The table lists the density and mean nearest-neighbour distance of 18 crystals that contain sulfur, calculated with PET-OMat-S in UPET. The mean atomic mass is not a result of the calculations but follows directly from the chemical formula.

| crystal | mean atomic mass (u) | density (g/cm³) | mean nearest-neighbour distance (Å) |
|---|---|---|---|
| K3GaS3 (P2_1/c) | 40 | 2.3 | 2.68 |
| Li3SeS2 (P4/mmm) | 27 | 2.8 | 2.66 |
| K4Cd2CS2 (P4/mmm) | 51 | 3.0 | 2.90 |
| MgZn2S3 (Imm2) | 42 | 3.3 | 2.37 |
| MnCr2S4 (spinel) | 41 | 3.7 | 2.40 |
| Li2VBiS6 (R-3) | 47 | 3.8 | 2.39 |
| Ca4Te3S (Pm-3m) | 72 | 3.9 | 3.13 |
| ZnCu2GeS4 (Ama2) | 49 | 4.2 | 2.28 |
| Cd4SeS3 (P3m1) | 78 | 4.8 | 2.58 |
| ZrWSn2Se4S4 (P2) | 80 | 5.1 | 2.54 |
| Ti2FeSeS2 (C2) | 49 | 5.2 | 2.46 |
| La4S3N2 (Pnnm) | 76 | 5.2 | 2.58 |
| Ge2TeS (R-3m) | 76 | 5.4 | 2.82 |
| Cd2HgS3 (I-4m2) | 87 | 5.5 | 2.57 |
| BiS2 (C2/m) | 91 | 6.0 | 2.45 |
| CdHg3S4 (P3m1) | 105 | 6.5 | 2.59 |
| Bi2S3 (R-3m) | 103 | 7.1 | 2.76 |
| Hf2P2S (P-3m1) | 90 | 8.0 | 2.59 |

- With 8.0 g/cm³, Hf2P2S has the highest density of all entries, whereas the density of K3GaS3, 2.3 g/cm³, is the lowest.
- A higher density is, for most entries, accompanied by a higher mean atomic mass.
- One exception concerns Li2VBiS6 and K4Cd2CS2. The density is higher for Li2VBiS6 (3.8 g/cm³) than for K4Cd2CS2 (3.0 g/cm³), whereas the mean atomic mass is lower for Li2VBiS6 (47 u) than for K4Cd2CS2 (51 u).
- Compared with Li2VBiS6, K4Cd2CS2 has heavier atoms and yet a lower density. Its atoms take up more room (28.181 Å³ against 20.145 Å³ per atom), and because density equals mean atomic mass over volume per atom, this fully accounts for the result.
- Likewise, Ti2FeSeS2 combines a higher density than Ca4Te3S (5.2 g/cm³ versus 3.9 g/cm³) with a lower mean atomic mass (49 u versus 72 u).
- That Ca4Te3S is less dense than Ti2FeSeS2 while having heavier atoms is explained by the greater room its atoms occupy, with a volume per atom of 30.601 Å³ against 15.638 Å³. Density is mean atomic mass divided by volume per atom, so this is the whole explanation.